## Sheets that contain oxygen: calculated electron affinity, minimum direct gap and ionisation energy

Below are the electron affinity, minimum direct gap and ionisation energy for 8 sheets that contain oxygen. All values come from r2SCAN+rVV10 calculations that I ran in VASP 6.6.1. The crystal structures were relaxed beforehand with PBE+D3(BJ).

| crystal | form | electron affinity (eV) | minimum direct gap (eV) | ionisation energy (eV) |
|---|---|---|---|---|
| Li4I2O | 2 layers | 1.188 | 5.31 | 6.29 |
| AlHO2 | 2 layers | 0.876 | 5.18 | 6.06 |
| Si2CO2 | 2 layers | 4.229 | 3.26 | 7.43 |
| PbO | 2 layers | 2.231 | 2.96 | 4.96 |
| MgPbO2 | 2 layers | 1.960 | 2.59 | 4.54 |
| V2O5 | 2 layers | 7.412 | 2.03 | 9.20 |
| WMoO4 | 2 layers | 5.654 | 1.77 | 6.71 |
| Tl2O | 4 layers | 3.818 | 1.08 | 4.88 |

- No crystal in the table exceeds Li4I2O in minimum direct gap (5.31 eV), and none falls below Tl2O (1.08 eV).
- I see a tendency for the minimum direct gap to run against the electron affinity: where the electron affinity is larger, the minimum direct gap is mostly smaller.
- One exception is Si2CO2: its electron affinity is larger than that of MgPbO2 (4.229 eV against 1.960 eV), yet its minimum direct gap is larger (3.26 eV against 2.59 eV).